**Calculated formation energy and lattice parameter c of crystals of space group Imm2 that contain nitrogen**

Calculated values of formation energy and lattice parameter c are reported here for 9 crystals of space group Imm2 that contain nitrogen. They were obtained with VASP 6.6.1 at the PBE+D3(BJ) level.

\begin{tabular}{lrr}
\hline
crystal & formation energy (eV/atom) & c (Å) \\
\hline
Al4AsPN2 & 0.3044 & 6.442 \\
Ga4AsPN2 & 0.5386 & 6.404 \\
B3SbN4 & -0.0498 & 6.155 \\
Ga3AlN4 & -0.4002 & 5.524 \\
B4AsPN2 & 0.4420 & 5.161 \\
AlB7PN7 & -0.2959 & 4.788 \\
B7SbN8 & -0.3160 & 4.783 \\
ScAlB10N12 & -1.0287 & 4.571 \\
AlB7N8 & -1.0172 & 4.532 \\
\hline
\end{tabular}

On the whole, the formation energy tends to be higher where the lattice parameter c is larger. B3SbN4 and B4AsPN2 provide a counterexample. The lattice parameter c of B3SbN4 is larger (6.155 Å against 5.161 Å), but the formation energy of B3SbN4 is lower (−0.0498 eV/atom against 0.4420 eV/atom). The same departure from the trend is seen for Ga3AlN4 and AlB7PN7: the lattice parameter c is larger for Ga3AlN4 (5.524 Å) than for AlB7PN7 (4.788 Å), but the formation energy of Ga3AlN4 (−0.4002 eV/atom) is lower than that of AlB7PN7 (−0.2959 eV/atom). The 6 crystals that contain boron have a mean lattice parameter c of 4.998 Å, compared with 6.123 Å for the remainder. In the series B4AsPN2 5.161 Å, Al4AsPN2 6.442 Å, Ga4AsPN2 6.404 Å, only one element is replaced by members further down its group, but the lattice parameter c follows no uniform direction. Al4AsPN2 shows the largest lattice parameter c of all entries, 6.442 Å. At the other end of the range lies AlB7N8, with 4.532 Å.